### Table of effective hole mass and volume per atom, crystals of space group Fm-3m

Below, 10 crystals of space group Fm-3m with their effective hole mass and volume per atom, each value calculated at the PBEsol level in VASP.

| crystal | hole mass (mₑ) | volume per atom (Å³) |
|---|---|---|
| TaMn2AlO6 | 1.48 | 10.892 |
| Ba2TaAsO6 | 0.33 | 14.068 |
| Ca2ZrPbO6 | 1.26 | 14.215 |
| ZrSn2PbO6 | 0.46 | 14.485 |
| LaTaPb2O6 | 0.52 | 15.792 |
| Rb2ScInF6 | 1.09 | 19.080 |
| Cs2InBiF6 | 0.31 | 22.404 |
| Na3Sb | 0.15 | 25.799 |
| Rb2NaSbCl6 | 2.07 | 30.011 |
| Cs2KSbI6 | 3.28 | 48.969 |

The volume per atom of Cs2KSbI6 is the largest in the set (48.969 Å³), and that of TaMn2AlO6 is the smallest (10.892 Å³). Sorted by effective hole mass, the volume per atom values are scattered without a clear pattern. 3 of the crystals contain antimony. Their mean volume per atom is 34.926 Å³, compared with 15.848 Å³ for the rest.